We calculate the volume per atom, band gap and effective electron mass of 11 crystals that contain tellurium with r2SCAN, using VASP 6.6.1, and collect the results in the table below. The column with the mean atomic mass follows from the formula and does not depend on the calculations.

| crystal | structure | mean atomic mass (u) | volume per atom (Å³) | band gap (eV) | electron mass (mₑ) |
|---|---|---|---|---|---|
| InBi3Te5Se | Cm | 146 | 34.46 | 0.66 | 0.27 |
| Rb6SbPTe8 | Amm2 | 105 | 43.17 | 0.65 | 0.67 |
| Ga2In2Te3Se | Fmm2 | 104 | 30.18 | 0.47 | 0.20 |
| In4TeSe2S | Cm | 97 | 29.13 | 0.56 | 0.69 |
| TiRuTe | half-Heusler | 92 | 18.97 | 1.02 | 0.65 |
| Y2Te2O | P-6m2 | 90 | 27.80 | 0.88 | 0.54 |
| Mg3Zn3Te5Se | P3m1 | 82 | 30.04 | 1.45 | 0.24 |
| Zn5TeSe4 | I-4m2 | 77 | 23.84 | 1.58 | 0.12 |
| MgZnTeSe | P3m1 | 74 | 27.78 | 1.00 | 0.15 |
| Zn5TeS4 | I-4m2 | 58 | 21.18 | 1.56 | 0.18 |
| Li2Te | antifluorite | 47 | 22.88 | 2.91 | 0.35 |

The band gap is largest for Li2Te, at 2.91 eV, and smallest for Ga2In2Te3Se, at 0.47 eV. In general, a higher mean atomic mass goes with a smaller band gap in this table.

Compare InBi3Te5Se and Ga2In2Te3Se: the mean atomic mass is 146 u for InBi3Te5Se and 104 u for Ga2In2Te3Se, while the band gap is 0.66 eV and 0.47 eV. So InBi3Te5Se has the higher mean atomic mass but a larger band gap. If you average the band gap over the 3 crystals that contain indium, you get 0.56 eV. For the remaining crystals you get 1.38 eV. These calculations do not tell us whether all of these crystals can be made. Some of them exist only on paper.